Distance to the site's neighbours and substitution energy computed for point defects in crystals that contain zirconium

I calculated the distance to the site's neighbours and substitution energy of 10 point defects in crystals that contain zirconium with PET-OMAD-S, using UPET, and the values are collected in the table below.

```json
[
  {"crystal": "ZrHfTiN3", "crystal structure": "P3m1", "defect": "W-doped, cell of 24 atoms", "mean distance to neighbours (Å)": 2.207, "substitution energy (eV)": 3.7},
  {"crystal": "ZrHfN2", "crystal structure": "P4/mmm", "defect": "V-doped, cell of 32 atoms", "mean distance to neighbours (Å)": 2.251, "substitution energy (eV)": 2.2},
  {"crystal": "ZrNi2Si2", "crystal structure": "I4/mmm", "defect": "Hf-doped, cell of 25 atoms", "mean distance to neighbours (Å)": 2.958, "substitution energy (eV)": 0.3},
  {"crystal": "ZrAu2", "crystal structure": "I4/mmm", "defect": "Cu-doped, cell of 27 atoms", "mean distance to neighbours (Å)": 2.848, "substitution energy (eV)": 0.8},
  {"crystal": "Zr2HfTaS8", "crystal structure": "–", "defect": "Lu-doped, sheet, cell of 24 atoms", "mean distance to neighbours (Å)": 2.635, "substitution energy (eV)": 0.1},
  {"crystal": "Zr3O", "crystal structure": "P6_322", "defect": "W-doped, cell of 24 atoms", "mean distance to neighbours (Å)": 2.148, "substitution energy (eV)": 2.1},
  {"crystal": "BaZrO3", "crystal structure": "cubic perovskite", "defect": "Sn-doped, cell of 40 atoms", "mean distance to neighbours (Å)": 2.082, "substitution energy (eV)": 5.2},
  {"crystal": "ZrAl3", "crystal structure": "I4/mmm", "defect": "W-doped, cell of 32 atoms", "mean distance to neighbours (Å)": 2.827, "substitution energy (eV)": 2.1},
  {"crystal": "ZrAs", "crystal structure": "P6_3/mmc", "defect": "Si-doped, cell of 32 atoms", "mean distance to neighbours (Å)": 2.747, "substitution energy (eV)": 1.1},
  {"crystal": "ZrHf2TiN4", "crystal structure": "P2/m", "defect": "Nb-doped, cell of 32 atoms", "mean distance to neighbours (Å)": 2.257, "substitution energy (eV)": 1.3}
]
```

The distance to the site's neighbours ranges from 2.082 Å for Sn-doped BaZrO3 up to 2.958 Å for Hf-doped ZrNi2Si2. As far as I can see, substitution energy tends to drop as distance to the site's neighbours rises in this set. Compare Cu-doped ZrAu2 with Lu-doped Zr2HfTaS8. The distance to the site's neighbours of Cu-doped ZrAu2 is 2.848 Å, that of Lu-doped Zr2HfTaS8 2.635 Å, but the substitution energy of Cu-doped ZrAu2, 0.8 eV, is higher than that of Lu-doped Zr2HfTaS8, 0.1 eV. If I take only the 3 crystals that contain nitrogen, the distance to the site's neighbours averages 2.238 Å. The others average 2.606 Å. The defect energies assume neutral defects and atoms exchanged with the pure elements.